### Density and lattice parameter c in crystals with the wurtzite structure

Calculations with TPSS, performed in VASP, provide the density and lattice parameter c of 6 crystals with the wurtzite structure, which are shown in the table. Unlike the other columns, the mean atomic mass is not calculated but is fixed by the chemical formula.

| crystal | density (g/cm³) | mean atomic mass (u) | c (Å) |
|---|---|---|---|
| InAs | 5.39 | 94.9 | 7.1329 |
| TaN | 12.39 | 97.5 | 6.1558 |
| HfN | 10.84 | 96.2 | 5.6111 |
| CuO | 5.78 | 39.8 | 5.4256 |
| AlN | 3.23 | 20.5 | 4.9993 |
| BeO | 2.98 | 12.5 | 4.3969 |

In general, the mean atomic mass is higher where the lattice parameter c is larger, with some exceptions. A case that does not fit is that of InAs and TaN. The lattice parameter c is 7.1329 Å for InAs and 6.1558 Å for TaN, and the mean atomic mass is 94.9 u and 97.5 u, so the crystal with the larger lattice parameter c here has the lower mean atomic mass. The values of lattice parameter c span the interval between BeO, at 4.3969 Å, and InAs, at 7.1329 Å.